Below are the maximum zone-centre phonon frequency without LO shift, elastic constant C12 and lattice parameter a of 7 crystals of space group P-6m2, as calculated using rigid-ion Morse in LAMMPS.

```
crystal    max. phonon at Γ, no LO shift (cm⁻¹)  C12 (GPa)   a (Å)
Sc2ZnGeO6                                 838.8     277.60  3.3742
ZnAl2SnO6                                 819.0     855.71  3.2670
Sc2ZnSnO6                                 751.9     321.77  3.4551
Sc2CoSnO6                                 748.3     317.31  3.4552
CaZnO2                                    660.2     143.61  3.8257
SrCaO2                                    579.2      65.75  3.3934
BaCaO2                                    555.7      56.19  3.4795
```

Crystals whose maximum zone-centre phonon frequency without LO shift is higher mostly show a higher elastic constant C12 as well. This does not hold for every pair. Sc2ZnGeO6 has the higher maximum zone-centre phonon frequency without LO shift (838.8 cm⁻¹ against 751.9 cm⁻¹ for Sc2ZnSnO6), yet its elastic constant C12 is lower: 277.60 GPa against 321.77 GPa.